Calculated values of minimum direct gaps for crystals that contain lead

For 7 crystals that contain lead, the minimum direct gaps were calculated with PBE+D3 using PySCF 2.15.1. The results are tabulated below. All structures were taken from prior relaxations with PBEsol. Mean atomic masses were taken from the chemical formulas, not from the calculations.

```json
[
  {"crystal": "CsPbBr3", "structure": "cubic perovskite", "minimum direct gap (eV)": 1.670, "mean atomic mass (u)": 116.0},
  {"crystal": "CsPbBr3", "structure": "Pnma", "minimum direct gap (eV)": 3.000, "mean atomic mass (u)": 116.0},
  {"crystal": "CsPbF3", "structure": "cubic perovskite", "minimum direct gap (eV)": 2.681, "mean atomic mass (u)": 79.4},
  {"crystal": "CsPbBr3", "structure": "Amm2", "minimum direct gap (eV)": 1.849, "mean atomic mass (u)": 116.0},
  {"crystal": "CsPbCl3", "structure": "cubic perovskite", "minimum direct gap (eV)": 1.865, "mean atomic mass (u)": 89.3},
  {"crystal": "CsPbI3", "structure": "cubic perovskite", "minimum direct gap (eV)": 1.201, "mean atomic mass (u)": 144.2},
  {"crystal": "CsPbBr3", "structure": "I4/mcm", "minimum direct gap (eV)": 1.855, "mean atomic mass (u)": 116.0}
]
```

Across the table, the minimum direct gap ranged from 1.201 eV for CsPbI3 to 3.000 eV for CsPbBr3 (Pnma). Crystals with a larger minimum direct gap mostly had a lower mean atomic mass. CsPbBr3 (Pnma) and CsPbCl3 went against this tendency. CsPbBr3 (Pnma) had the larger minimum direct gap (3.000 eV against 1.865 eV), yet its mean atomic mass (116.0 u) was higher than that of CsPbCl3 (89.3 u). Down one group of the periodic table, the minimum direct gap fell steadily: CsPbF3 2.681 eV, CsPbCl3 1.865 eV, CsPbBr3 (cubic perovskite) 1.670 eV, CsPbI3 1.201 eV. CsPbCl3 and CsPbBr3 (I4/mcm) had nearly the same minimum direct gap (1.865 eV and 1.855 eV) but clearly different mean atomic masses (89.3 u and 116.0 u).